Here 11 crystals of space group P3m1 that contain sulfur are set side by side by their density, band gap and lattice parameter a. Every value was computed with revTPSS using VASP 6.6.1.

```
crystal  density (g/cm³)  band gap (eV)  a (Å)
Al2CS               2.63          1.663   3.44
Ga2CS               4.74          1.212   3.47
RbLiSO              2.51          1.175   4.61
CsLiSO              3.01          1.172   4.83
Cd2SeS              5.08          0.910   4.27
NaLiSO              1.94          0.421   4.01
Ni2SeS              5.61          0.000   3.66
In2CS               5.39          0.000   3.82
SnPbSeS             6.61          0.000   4.11
GeSnSeS             5.25          0.000   3.75
Hg2SeS              7.52          0.000   4.31
```

When only one element changes, down a group of the periodic table, the band gap drops each time: Al2CS 1.663 eV, Ga2CS 1.212 eV, In2CS 0.000 eV. In most cases, the crystals with the larger band gap turn out to be the ones with the lower density. The comparison between Ga2CS and NaLiSO breaks the pattern. The band gap is 1.212 eV for Ga2CS and 0.421 eV for NaLiSO, but the density of Ga2CS, 4.74 g/cm³, is higher than the 1.94 g/cm³ found for NaLiSO. Averaged over the 5 crystals that contain selenium, the band gap comes to 0.182 eV. The remaining crystals average 0.941 eV.